Crystals of space group P-43m: Debye temperature, volume per atom, linear thermal expansion coefficient at 300 K and Grüneisen parameter

The table below lists Debye temperature, volume per atom, linear thermal expansion coefficient at 300 K and Grüneisen parameter for 13 crystals of space group P-43m, calculated with PBEsol in VASP.

| crystal | elastic Debye temperature (K) | volume per atom (Å³) | linear thermal expansion at 300 K (×10⁻⁶/K) | Grüneisen parameter at 300 K |
|---|---|---|---|---|
| Cd4TeS3 | 198.16 | 26.968 | 4.34 | 0.50 |
| Mg4Ag4Sb3As | 203.99 | 21.900 | 16.82 | 1.91 |
| Zn3HgS4 | 278.03 | 20.665 | 6.21 | 0.75 |
| Si7Ge | 565.54 | 20.410 | 2.80 | 0.46 |
| Zn4Se3O | 285.01 | 19.328 | 7.53 | 0.88 |
| Al4As3N | 432.30 | 18.938 | 4.00 | 0.59 |
| Zr3HfNi4Sn4 | 381.21 | 18.555 | 8.02 | 1.56 |
| Ti4NiPt3Ge4 | 357.12 | 16.625 | 7.27 | 1.57 |
| Li4Zn4AsP3 | 471.99 | 15.641 | 15.21 | 1.33 |
| B4SbP3 | 787.70 | 12.977 | 3.52 | 0.76 |
| Si4GeC3 | 766.32 | 12.601 | 3.10 | 0.67 |
| Li4Zn4PN3 | 533.95 | 10.956 | 18.26 | 1.87 |
| Si3GeC4 | 991.16 | 10.717 | 2.60 | 0.75 |

The largest volume per atom in the table is that of Cd4TeS3, at 26.968 Å³, and the smallest is that of Si3GeC4, at 10.717 Å³. A larger volume per atom mostly goes together with a lower Debye temperature in this table. An exception is found in Si7Ge and Ti4NiPt3Ge4: the volume per atom of Si7Ge is larger (20.410 Å³ against 16.625 Å³), but its Debye temperature of 565.54 K is higher than the 357.12 K of Ti4NiPt3Ge4. A further exception concerns B4SbP3 and Li4Zn4PN3. B4SbP3 has the larger volume per atom of the two (12.977 Å³ against 10.956 Å³), yet its Debye temperature is higher than that of Li4Zn4PN3 (787.70 K against 533.95 K). Of the crystals listed, 3 contain phosphorus. Their mean volume per atom is 13.191 Å³, while that of the others is 18.671 Å³.